The net spin moment per atom and surface energy of 8 films with (0001) faces were calculated with PBE. The program was VASP. The results are in the table.

```
crystal,crystal structure,film,net moment per atom (μB),surface energy (J/m²)
Fe2Ni(0001),P-3m1,4.9 Å,2.14,2.1
GaRu3(0001),P6_3/mmc,8.7 Å,0.13,1.6
VSi2(0001),P6_422,6.4 Å,0.33,2.1
Fe2O3(0001),R-3c,8.9 Å,1.16,1.1
Co(0001),hcp,18.1 Å,1.65,2.1
EuCd2As2(0001),P-3m1,7.3 Å,1.39,0.4
MnZn3(0001),P6_3/mmc,6.5 Å,0.95,1.0
Gd(0001),hcp,8.7 Å,7.87,0.9
```

Gd(0001) has the largest net spin moment per atom in the table, 7.87 μB. The smallest net spin moment per atom belongs to GaRu3(0001), with 0.13 μB. The surface energy and the net spin moment per atom show no clear relation in this table.